### Calculated elastic constant C13, elastic constant C12 and elastic constant C11 for crystals that contain silicon

The following elastic constant C13, elastic constant C12 and elastic constant C11 values were obtained from UPET 0.3.1 calculations with PET-OMat-S. The set comprised 12 crystals that contain silicon.

```
crystal             C13 (GPa)  C12 (GPa)  C11 (GPa)
SiO2 (P4_2/mnm)        179.08      174.9      364.5
Ta5V2SiC6 (R3m)        173.81      176.8      433.4
TaNi6Si4 (P-6m2)       157.15      146.5      273.2
TiCoRuSi6 (I4mm)       116.22      126.2      168.3
Hf2CoNiSi2 (R3m)       108.12      101.0      246.0
TiNi6SiGe5 (P-6m2)     106.28      101.3      198.7
Mo2SiN (P4/mmm)         86.52      278.0      283.9
CaCoNiSi2 (I-4m2)       82.58       45.2      174.1
Si6Ge7Pb2C (P3m1)       46.36       45.3       92.4
Si3As4 (P6_3/m)         36.55       42.5       68.7
Si3Ge4Sn3 (R3m)         25.17       30.1      104.0
SiGeS4 (I-4)            19.30       -0.8       44.6
```

Crystals with a higher elastic constant C11 generally had a higher elastic constant C13 as well. Mo2SiN and TiCoRuSi6 went against this trend. Mo2SiN had the higher elastic constant C11 of the two (283.9 GPa against 168.3 GPa), yet its elastic constant C13 was lower: 86.52 GPa against 116.22 GPa.